## Computed values for arsenic-doped crystals: maximum atomic spin moment and maximum gap near the Fermi level

Calculated with HSE06@PBE in GPAW, the maximum atomic spin moment and maximum gap near the Fermi level of 9 arsenic-doped crystals are set out below. Before these calculations, the crystal structures were relaxed with PBE.

| crystal | crystal structure | defect | max. spin moment of an atom (μB) | max. gap near the Fermi level (eV) |
|---|---|---|---|---|
| Cs2Na2TeS | P4mm | As-doped, cell of 24 atoms | 0.26 | 1.1 |
| Li2CdSnS4 | Pmn2_1 | As-doped, cell of 32 atoms | 0.29 | 1.6 |
| Si2N2O | Cmc2_1 | As-doped, cell of 30 atoms | 0.30 | 2.9 |
| HfSiO4 | I4_1/amd | As-doped, cell of 36 atoms | 0.30 | 2.2 |
| LiGaS2 | I-42d | As-doped, cell of 32 atoms | 0.29 | 1.7 |
| CaS | R-3m | As-doped, +1.2% biaxial strain in the (111) plane, cell of 32 atoms | 0.25 | 1.9 |
| SnSe2 | I-42d | As-doped, cell of 30 atoms | 0.29 | 1.3 |
| Ga4GeS8 | C2/m | As-doped, cell of 39 atoms | 0.25 | 0.9 |
| Al4Te2SeS | Pm | As-doped, cell of 32 atoms | 0.21 | 1.3 |

Of the crystals listed, As-doped Si2N2O has the largest maximum gap near the Fermi level (2.9 eV) and As-doped Ga4GeS8 the smallest maximum gap near the Fermi level (0.9 eV). Crystals with a larger maximum atomic spin moment tend to have a larger maximum gap near the Fermi level as well. One departure from the tendency involves As-doped SnSe2 and As-doped CaS. Although As-doped SnSe2 has the larger maximum atomic spin moment of the two, at 0.29 μB against 0.25 μB, its maximum gap near the Fermi level of 1.3 eV is smaller than the 1.9 eV of As-doped CaS. Taking the 6 crystals that contain sulfur separately gives a mean maximum gap near the Fermi level of 1.4 eV, while the remaining crystals average 2.1 eV.